Results for crystals that contain oxygen: volume per atom, band gap and density

The volume per atom, band gap and density of 9 crystals that contain oxygen are listed below. They were computed with VASP 6.6.1, using rSCAN. The mean atomic mass in the table was not calculated. It is taken from the formula.

| crystal | structure | mean atomic mass (u) | volume per atom (Å³) | band gap (eV) | density (g/cm³) |
|---|---|---|---|---|---|
| SiO2 | fluorite | 20.0 | 7.7 | 2.7 | 4.306 |
| Zr2Hf3O10 | I4/mmm | 58.5 | 10.7 | 4.0 | 9.051 |
| ZnPt3O6 | Cmmm | 74.7 | 11.3 | 0.5 | 11.019 |
| SiO2 | P3_221 | 20.0 | 12.6 | 6.6 | 2.641 |
| AlBiO3 | R3m | 56.8 | 12.8 | 0.8 | 7.377 |
| HfTiPb2O6 | R3m | 73.7 | 13.2 | 2.9 | 9.296 |
| GeSnCO | P3m1 | 54.8 | 15.4 | 0.0 | 5.917 |
| SnO | rock salt | 67.4 | 16.1 | 0.0 | 6.953 |
| HfSi2O6 | C222 | 36.7 | 16.7 | 5.5 | 3.643 |

In most cases, a higher mean atomic mass goes with a higher density. The tendency fails for SnO and Zr2Hf3O10. Of the two, SnO has the higher mean atomic mass, with 67.4 u against 58.5 u. But the density of SnO is lower: 6.953 g/cm³ against 9.051 g/cm³.

The lower density of SnO comes from the room its atoms take up. The volume per atom is 16.1 Å³, against 10.7 Å³ for Zr2Hf3O10. The heavier atoms of SnO do not offset this. The density is highest for ZnPt3O6, with 11.019 g/cm³. It is lowest for SiO2 (P3_221), with 2.641 g/cm³.